Using VASP 6.6.1 with TM, we computed the band gaps of 6 crystals that contain hydrogen. The results are listed in the table. The atomic positions and cell shapes came from an earlier relaxation with r2SCAN+D3(BJ). The mean atomic mass in the table was not a result of the calculations but followed directly from the formula of each crystal.

\begin{tabular}{lrr}
\hline
crystal & mean atomic mass (u) & band gap (eV) \\
\hline
PH20C20S12O4F6 (P-1) & 14 & 0.000 \\
Te6H2C7 (P-1) & 57 & 0.316 \\
TeH3C4 (P2\_1/c) & 22 & 2.007 \\
H3SeC4 (P2\_1/c) & 16 & 2.374 \\
H3C4S (P2\_1/c) & 10 & 2.588 \\
H3C4O (P2\_1/c) & 8 & 2.816 \\
\hline
\end{tabular}

When the crystals were compared, those with a larger band gap mostly had a lower mean atomic mass. An exception to this was TeH3C4: its band gap (2.007 eV) was larger than that of PH20C20S12O4F6 (0.000 eV), but its mean atomic mass (22 u) was higher than that of PH20C20S12O4F6 (14 u). At the top end, the band gap of H3C4O was 2.816 eV. At the bottom end was PH20C20S12O4F6, with a band gap of 0.000 eV.